This brief collects calculated values of ionisation energy, electron affinity and band gap for 7 films that contain arsenic. All calculations were done with LDA in CP2K. The structures used here come from an earlier relaxation with PBE.

| crystal | crystal structure | film | ionisation energy (eV) | electron affinity (eV) | band gap (eV) |
|---|---|---|---|---|---|
| AlBSbAs(11-20) | R3m | 7.8 Å | 4.82 | 4.52 | 0.304 |
| BAs(110) | zinc blende | 10.2 Å | 5.32 | 4.84 | 0.480 |
| NaAlAsI(110) | Fmmm | 8.8 Å | 4.50 | 3.91 | 0.594 |
| CuAsS(010) | Pnma | 5.7 Å | 5.05 | 4.18 | 0.875 |
| Ga6Sb3AsP2(10-10) | P31m | 6.2 Å | 5.20 | 4.77 | 0.425 |
| AlGa2As3(11-20) | P3m1 | 8.1 Å | 5.17 | 4.09 | 1.076 |
| Al3In3Sb2AsP3(10-10) | P31m | 12.6 Å | 4.82 | 4.20 | 0.618 |

Crystals with a larger electron affinity tend to have a higher ionisation energy as well. For AlBSbAs(11-20) and AlGa2As3(11-20), the relation is reversed. The electron affinity of AlBSbAs(11-20) is larger (4.52 eV against 4.09 eV), but its ionisation energy is lower (4.82 eV against 5.17 eV). The electron affinity is largest for BAs(110) and smallest for NaAlAsI(110), with values of 4.84 eV and 3.91 eV. The 4 crystals that contain aluminium have a mean electron affinity of 4.18 eV, while the others have a mean of 4.60 eV.